**Overview of crystals of three elements with calculated formation energy and maximum atomic spin moment**

This table gives calculated values, not measured ones: the formation energy and maximum atomic spin moment of 14 crystals of three elements, obtained with PBE+U in VASP.

```
crystal    structure  formation energy (eV/atom)  max. spin moment of an atom (μB)
GdY4Zn5       P4/mmm                       -0.36                              7.06
Gd5Cd2Sb6       Pbam                       -0.80                              6.97
Gd4HfSb9        P4/n                       -0.62                              6.93
Gd4Ir9Ge5       R-3m                       -0.69                              6.90
Eu2Al3Cd6       R-3c                       -0.21                              6.76
Eu3ScBi5        Cmcm                       -0.66                              6.75
Eu3Ti2O7      I4/mmm                       -3.47                              6.70
K2FeF5          C2/m                       -2.93                              4.40
Fe5BiO8         R-3m                       -1.56                              4.15
Cs4Fe2O5        C2/c                       -1.66                              4.11
Fe2As2O7        C2/m                       -1.69                              3.75
K3Co2F7         Fmmm                       -2.73                              2.76
Cr2HgO5         Cmcm                       -1.50                              2.07
Ba4V2O9       P6_3/m                       -2.93                              0.00
```

The table shows a tendency for the maximum atomic spin moment to increase along with the formation energy. Cr2HgO5 departs from this tendency: its formation energy is higher than that of Eu3Ti2O7 (-1.50 eV/atom against -3.47 eV/atom), yet its maximum atomic spin moment is smaller (2.07 μB against 6.70 μB). Eu2Al3Cd6 and Gd5Cd2Sb6 also depart from the tendency: Eu2Al3Cd6 has the higher formation energy (-0.21 eV/atom against -0.80 eV/atom), yet its maximum atomic spin moment is smaller (6.76 μB against 6.97 μB). The 4 crystals that contain gadolinium have a mean maximum atomic spin moment of 6.96 μB, the others a mean of 4.15 μB.